# Table of bulk modulus, Young's modulus and volume per atom for crystals that contain titanium

For 20 crystals that contain titanium, the table gives the bulk modulus, Young's modulus and volume per atom as calculated with PET-MAD-S 1.6 in UPET 0.3.1.

| crystal | bulk modulus (GPa) | Young's modulus (GPa) | volume per atom (Å³) |
|---|---|---|---|
| TiTa2Nb3N6 (P3m1) | 262 | 511 | 10.7 |
| Ti2NbMoC4 (P2/m) | 250 | 384 | 10.5 |
| ZrTi2Nb2N5 (R3m) | 240 | 269 | 10.6 |
| HfTiN2 (P4/mmm) | 236 | 351 | 10.7 |
| Zr2TiN3 (P2/m) | 225 | 343 | 11.4 |
| Ti3WO8 (P2/m) | 223 | 266 | 10.6 |
| ScTiCN (R3m) | 220 | 413 | 10.8 |
| TiInRu2 (P4/mmm) | 172 | 217 | 15.5 |
| Zr2TiTaSi4 (Pm) | 146 | 235 | 16.2 |
| TiVSi3Ge (C2) | 144 | 281 | 13.6 |
| ZrHfTiWSi8 (P2) | 141 | 252 | 14.9 |
| Ti4AlInN2 (P-3m1) | 138 | 250 | 13.8 |
| HfTi2VSi8 (C222) | 136 | 267 | 14.0 |
| HfTiCu2Ge2 (Cmcm) | 134 | 179 | 15.2 |
| Zr4HfTi3Si8 (Pm) | 133 | 224 | 16.5 |
| TiGa6W (C2/m) | 122 | 175 | 14.9 |
| ZrTi2Zn2Sn2 (Fmmm) | 104 | 153 | 18.4 |
| ZrTi2Cd2Sn2 (Fmmm) | 95 | 122 | 20.3 |
| Ti2Ag5F13 (C2/m) | 62 | 43 | 13.5 |
| MgTiCu2Te4 (I-4) | 50 | 31 | 28.7 |

Where the bulk modulus is higher, the volume per atom is mostly smaller. One exception is Zr2TiTaSi4, whose bulk modulus (146 GPa) is higher than that of Ti2Ag5F13 (62 GPa) while its volume per atom (16.2 Å³) is larger than that of Ti2Ag5F13 (13.5 Å³). In the table, the largest volume per atom belongs to MgTiCu2Te4 (28.7 Å³) and the smallest volume per atom to Ti2NbMoC4 (10.5 Å³).